For 13 films with (110) faces I computed ionisation energy, mean nearest-neighbour distance and minimum direct gap at the PBE level in GPAW 26.7.0. The table gives the values.

| crystal | crystal structure | film | ionisation energy (eV) | mean nearest-neighbour distance (Å) | minimum direct gap (eV) |
|---|---|---|---|---|---|
| KNaGeF6(110) | F-43m | 5.9 Å | 8.3 | 1.966 | 5.528 |
| InN(110) | zinc blende | 3.6 Å | 5.4 | 2.066 | 1.180 |
| RbKIBr(110) | P4/mmm | 7.1 Å | 5.8 | 3.482 | 4.058 |
| ZrCoBi(110) | half-Heusler | 8.8 Å | 4.0 | 2.554 | 0.258 |
| BaS(110) | rock salt | 11.4 Å | 3.7 | 3.113 | 1.669 |
| K6BrCl5(110) | P2/m | 3.9 Å | 5.5 | 2.911 | 3.721 |
| CaSe(110) | rock salt | 4.2 Å | 4.9 | 2.791 | 2.519 |
| GePbSe2(110) | P4/mmm | 11.9 Å | 4.5 | 2.709 | 0.861 |
| TlAs(110) | zinc blende | 6.7 Å | 4.7 | 2.732 | 0.367 |
| GeSe2(110) | I-42d | 15.0 Å | 6.1 | 2.354 | 1.411 |
| Cs2PbCl6(110) | Fm-3m | 15.3 Å | 7.3 | 2.819 | 1.461 |
| SiS2(110) | I-42d | 9.5 Å | 6.8 | 2.099 | 2.481 |
| LiBiI4(110) | Imma | 12.5 Å | 6.2 | 2.924 | 1.951 |

No clear connection between the mean nearest-neighbour distance and the ionisation energy shows up in these results.